The table below lists the maximum shift of a host atom and defect formation energy of 12 magnesium interstitials, as calculated with PET-MAD-S 1.6 in UPET.

```
crystal,crystal structure,defect,max. shift of a host atom (Å),defect formation energy (eV)
BaMg4Si3,P4/mmm,"Mg interstitial, cell of 33 atoms",0.13,1.332
Mg4AlSb,R-3m,"Mg interstitial, cell of 25 atoms",0.27,0.648
Ba2MgP2,Ibam,"Mg interstitial, cell of 31 atoms",0.47,0.973
MgHgS2,P-4m2,"Mg interstitial, cell of 33 atoms",0.53,0.356
MgAl2,P-3m1,"Mg interstitial, cell of 25 atoms",0.55,3.295
Mg2TeS,P-4m2,"Mg interstitial, cell of 33 atoms",0.80,2.309
Mg3Pb2As2O2,I4/mmm,"Mg interstitial, cell of 37 atoms",1.17,1.439
CaMg14Nb,P-6m2,"Mg interstitial, cell of 49 atoms",1.21,1.245
MgZnO2,P3m1,"Mg interstitial, cell of 33 atoms",1.74,2.232
Mg3Cu3As4,P-43m,"Mg interstitial, cell of 41 atoms",2.57,-1.615
CaLiMg2,P4/mmm,"Mg interstitial, cell of 33 atoms",3.03,0.791
Mg2Pb,CdI2 type,"Mg interstitial, cell of 28 atoms",3.21,0.747
```

Within this set, the defect formation energy does not follow the maximum shift of a host atom in any recognizable way. The extremes of the maximum shift of a host atom in this set are the Mg interstitial in Mg2Pb, at 3.21 Å, and the Mg interstitial in BaMg4Si3, at 0.13 Å, the former being the largest and the latter the smallest.

The defects are neutral, and their energies refer to atoms exchanged with the pure elements.